Results for films that contain titanium: electron affinity and ionisation energy

Listed below are 6 films that contain titanium with their electron affinity and ionisation energy, as obtained from SCAN calculations in VASP 6.6.1. Relaxed structures from PBE served as input for the calculations reported here.

| crystal | crystal structure | film | electron affinity (eV) | ionisation energy (eV) |
|---|---|---|---|---|
| Ti2Ge3O10(001) | – | 7 Å, Ti at the surface | 3.8 | 5.8 |
| TiPtSi(110) | half-Heusler | 10.4 Å | 4.2 | 4.4 |
| TiO2(001) | Pbcn | 4.9 Å | 4.5 | 7.4 |
| Rb2TiCl6(111) | Fm-3m | 5.9 Å | 4.5 | 7.1 |
| TiSnO4(100) | Cmmm | 10.0 Å | 6.5 | 7.9 |
| TiSiO4(010) | Cmmm | 15.9 Å | 6.6 | 7.9 |

Of all entries, TiSiO4(010) has the largest electron affinity, at 6.6 eV, and Ti2Ge3O10(001) the smallest, at 3.8 eV. For most crystals in the table, a larger electron affinity is accompanied by a higher ionisation energy. An exception to this tendency is TiPtSi(110): its electron affinity is larger than that of Ti2Ge3O10(001) (4.2 eV against 3.8 eV), yet its ionisation energy is lower (4.4 eV against 5.8 eV).